Using VASP with PBE, we calculated the mean nearest-neighbour distance, transverse speed of sound and elastic constant C11 of 12 crystals of two elements, and the results are collected in the table.

| crystal | mean nearest-neighbour distance (Å) | transverse speed of sound (km/s) | C11 (GPa) |
|---|---|---|---|
| In2Au (antifluorite) | 2.8973 | 1.377 | 74.3 |
| Ca2Si (antifluorite) | 3.1046 | 3.560 | 83.0 |
| LaTl3 (Cu3Au type) | 3.4661 | 1.361 | 64.4 |
| ReO3 (ReO3 type) | 1.8973 | 4.181 | 615.2 |
| Si3Ge5 (P-43m) | 2.4345 | 3.609 | 125.5 |
| LuAg (CsCl type) | 3.0849 | 1.737 | 103.6 |
| Ru2W (P-3m1) | 2.6173 | 2.394 | 491.9 |
| CaGe2 (R-3m) | 2.7292 | 2.731 | 95.5 |
| NbO (Pm-3m) | 2.1309 | 4.591 | 532.1 |
| ZrC (zinc blende) | 2.2050 | 2.662 | 174.5 |
| PdSe2 (Pa-3) | 2.5008 | 1.587 | 99.9 |
| WSe3 (P6/mmm) | 2.4788 | 2.347 | 116.9 |

Values of transverse speed of sound range from 1.361 km/s for LaTl3 up to 4.591 km/s for NbO. Crystals with a higher transverse speed of sound mostly have a higher elastic constant C11 as well, though not without exceptions. For Ca2Si (transverse speed of sound 3.560 km/s, elastic constant C11 83.0 GPa) and WSe3 (transverse speed of sound 2.347 km/s, elastic constant C11 116.9 GPa), the tendency fails: the higher transverse speed of sound belongs to Ca2Si, yet its elastic constant C11 is lower. The comparison of Si3Ge5 with Ru2W runs against the tendency too: transverse speed of sound is 3.609 km/s for Si3Ge5 and 2.394 km/s for Ru2W, so Si3Ge5 has the higher transverse speed of sound, but elastic constant C11 is 125.5 GPa for Si3Ge5 and 491.9 GPa for Ru2W, which makes it lower for Si3Ge5.